Longitudinal speed of sound, density and Poisson's ratio for a set of crystals of space group P-4m2

For 12 crystals of space group P-4m2, longitudinal speed of sound, density and Poisson's ratio were calculated with the chgnet package at the CHGNet 0.3.0 level, and the results are collected below.

| crystal | longitudinal speed of sound (km/s) | density (g/cm³) | Poisson's ratio |
|---|---|---|---|
| Zn2SeS | 3.74 | 4.6 | 0.282 |
| GeSiC2 | 6.81 | 4.6 | 0.353 |
| GaAlP2 | 5.56 | 3.2 | 0.389 |
| Ga2SbAs | 3.11 | 5.2 | 0.399 |
| GaAlAs2 | 3.90 | 4.3 | 0.406 |
| Cd2SeS | 3.42 | 5.0 | 0.424 |
| MgHgSe2 | 3.00 | 5.5 | 0.432 |
| AlInP2 | 4.37 | 3.7 | 0.433 |
| GaAlSb2 | 3.25 | 4.7 | 0.436 |
| Mg2SeS | 4.77 | 2.6 | 0.439 |
| HgCdSe2 | 2.71 | 6.4 | 0.452 |
| GaInAs2 | 3.24 | 5.2 | 0.455 |

At 6.81 km/s, the longitudinal speed of sound of GeSiC2 is the highest in the set, while HgCdSe2 comes lowest with 2.71 km/s. Looking across the table, longitudinal speed of sound tends to fall as density rises, although the trend is not strict. Against this trend, GeSiC2 has a higher density than AlInP2 (4.6 g/cm³ and 3.7 g/cm³), but its longitudinal speed of sound of 6.81 km/s is higher than the 4.37 km/s of AlInP2. For GaAlP2 5.56 km/s, GaAlAs2 3.90 km/s, GaAlSb2 3.25 km/s, the longitudinal speed of sound decreases steadily as one element moves down its group.